# Worked example: band gaps of crystals that contain oxygen

Here we look at 10 crystals that contain oxygen. Their band gaps, given in the table, come from calculations with rev-vdW-DF2 carried out in Quantum ESPRESSO 7.5. Note that the column for the mean atomic mass comes from the formula alone and not from the calculations.

```
crystal	structure	band gap (eV)	mean atomic mass (u)
N2ClO	R-3m	0.00	19.87
CsGaO2	P4/mmm	0.00	58.66
ZnSiPb2O5	P3m1	0.00	65.32
TaMoO4	Pm	0.00	56.82
Sb3S3O2	I4/mmm	0.00	61.68
WO2	P6_3/mmc	1.06	71.95
HgWSO6	P-42_1m	1.70	56.94
HgWSeO6	P-42_1m	2.14	62.16
HgWTeO6	P-42_1m	2.34	67.56
Mg3PbO4	I4mm	2.70	43.01
```

Consider HgWSO6 1.70 eV, HgWSeO6 2.14 eV, HgWTeO6 2.34 eV. Here one element moves down its group while the rest stays the same, and the band gap grows with every step. No clear connection between the band gap and the mean atomic mass can be read from these values.